# Calculated distance to the site's neighbours and change in volume per atom for point defects in crystals that contain oxygen

What follows is a table of distance to the site's neighbours and change in volume per atom for 17 point defects in crystals that contain oxygen, computed with PET-OMat-S in UPET.

```
crystal,crystal structure,defect,mean distance to neighbours (Å),change in volume (%)
LaB3O6,C2/c,"Y-doped, cell of 40 atoms",2.5698,-2.0
SrSiO3,C2/c,"Sb-doped, cell of 30 atoms",1.9901,2.6
VCrO4,Cmcm,16.7% Mo,1.7805,0.9
MgO,rock salt,3.7% F,2.2384,1.2
BaO,rock salt,"Sr-doped, cell of 32 atoms",2.7088,-1.2
GaInO3,R3c,25% Zn,2.1342,1.4
Sr2TiGeO6,Fm-3m,"P-doped, cell of 40 atoms",2.2219,4.8
TiO2,C2/m,3.12% N,1.7877,0.3
Ta2O5,Pmmn,12.5% Sn,2.0748,1.0
CuO,P4_2/mmc,12.5% Ag,2.1832,4.4
Hf3N2O3,Cmcm,"Nb-doped, cell of 32 atoms",2.0936,-0.3
ZrHfTi2O8,Pm,"Sb-doped, cell of 24 atoms",2.0569,1.8
Na3BiO4,Cmmm,"6.25% N, −0.8% biaxial strain in the (001) plane",2.3919,0.1
SnO2,P3_121,16.7% Ga,1.8870,-14.2
ZnO,rock salt,"Al-doped, cell of 32 atoms",1.9787,-0.3
ZrO2,P4_2/nmc,12.5% Ta,1.9467,-2.1
KIr4O8,I4/m,12.5% F,2.2979,-0.5
```

Of all entries, P-doped Sr2TiGeO6 shows the largest change in volume per atom, 4.8 %, and SnO2 with 16.7% Ga the smallest, −14.2 %. In this table, distance to the site's neighbours and change in volume per atom don't appear to be related in any clear way.